### Calculated minimum optical phonon frequency, volume per atom and band gap for a set of crystals that contain lithium

Here we give the minimum optical phonon frequency, volume per atom and band gap for 9 crystals that contain lithium. These are calculated values, obtained with PBEsol in the unnamed code. The mean atomic mass column needs no calculation, since it is fixed by the formula of each crystal.

```
crystal               min. optical phonon at Γ (cm⁻¹)  volume per atom (Å³)  mean atomic mass (u)  band gap (eV)
Li4AgF5 (I4/mmm)                                 −173                10.539                 23.06          0.377
Li2HgSiTe4 (I-42m)                                 31                29.639                 94.12          0.853
NaLiAl2S4 (C222_1)                                 37                21.677                 26.52          3.420
Li4CuAuSb2 (R3m)                                   41                16.228                 66.47          0.000
Li4InAg2Bi (R3m)                                   46                17.956                 70.91          0.000
LiMgBi (P4/nmm)                                    47                22.738                 80.08          0.000
Li4TiNb3 (Im-3m)                                   60                14.823                 44.29          0.000
LiO (P6_3/mmc)                                    130                 7.987                 11.47          2.202
Li2Te (antifluorite)                              259                22.307                 47.16          2.347
```

Li2Te has the highest minimum optical phonon frequency in the set, at 259 cm⁻¹, while the lowest minimum optical phonon frequency belongs to Li4AgF5, at −173 cm⁻¹. Across the table, the minimum optical phonon frequency does not follow the mean atomic mass in any obvious way.

A negative value in this table stands for an imaginary phonon frequency. An imaginary frequency means that the structure is not stable in this form.